Product of resistivity and mean free path and maximum zone-centre phonon frequency without LO shift of crystals of two elements

For 9 crystals of two elements, we calculated the product of resistivity and mean free path and maximum zone-centre phonon frequency without LO shift. The calculations used PBEsol and were carried out in the unnamed code.

| crystal | resistivity × mean free path (×10⁻¹⁶ Ω m²) | max. phonon at Γ, no LO shift (cm⁻¹) |
|---|---|---|
| TaW (Cmmm) | 6.376 | 199 |
| YMg (CsCl type) | 11.260 | 229 |
| Pd5Mo (P-62m) | 12.633 | 234 |
| Cu2Rh (CdI2 type) | 7.137 | 252 |
| ZnNi (P4/mmm) | 9.611 | 267 |
| NbMo3 (Immm) | 7.402 | 269 |
| Ru3Si2 (P-3m1) | 6.072 | 375 |
| Ca2N (R-3m) | 31.482 | 408 |
| Li3Cu (Cu3Au type) | 10.592 | 430 |

In this table, the product of resistivity and mean free path and the maximum zone-centre phonon frequency without LO shift show no clear relation. The product of resistivity and mean free path spans a range from 6.072 ×10⁻¹⁶ Ω m² for Ru3Si2 to 31.482 ×10⁻¹⁶ Ω m² for Ca2N.